**Summary of Young's modulus and maximum zone-centre phonon frequency without LO shift across crystals of three elements**

Entries: 12 crystals of three elements. Columns: Young's modulus and maximum zone-centre phonon frequency without LO shift, as calculated with SevenNet-l3i5 in SevenNet.

\begin{tabular}{lrrr}
\hline
crystal & structure & Young's modulus (GPa) & max. phonon at Γ, no LO shift (cm⁻¹) \\
\hline
GdGaO3 & R3c & 161.6 & 643.52 \\
TaNbC2 & C2/m & 414.1 & 640.73 \\
AuBiO3 & Ama2 & 69.8 & 615.89 \\
Ti3MoN2 & Imm2 & 230.6 & 597.54 \\
Cr3InN4 & Pm-3m & 232.4 & 588.78 \\
Mg3ZnF8 & Cmmm & 117.1 & 491.81 \\
W2Si3Ge & Amm2 & 251.7 & 459.73 \\
TaMnFe4 & P-6m2 & 193.2 & 385.71 \\
Pd4Si3Ge & R3 & 39.2 & 269.60 \\
LiCuBr2 & P4/mmm & 30.8 & 192.79 \\
Cu3AuSn4 & P-3m1 & 50.6 & 189.68 \\
Rb2Pb3Bi & R-3m & 18.6 & 64.29 \\
\hline
\end{tabular}

The Young's modulus is highest for TaNbC2 and lowest for Rb2Pb3Bi, at 414.1 GPa and 18.6 GPa. Where the maximum zone-centre phonon frequency without LO shift is higher, the Young's modulus is higher in most cases. GdGaO3 and W2Si3Ge run against this: GdGaO3 has the higher maximum zone-centre phonon frequency without LO shift (643.52 cm⁻¹ against 459.73 cm⁻¹), yet its Young's modulus is lower, 161.6 GPa against 251.7 GPa.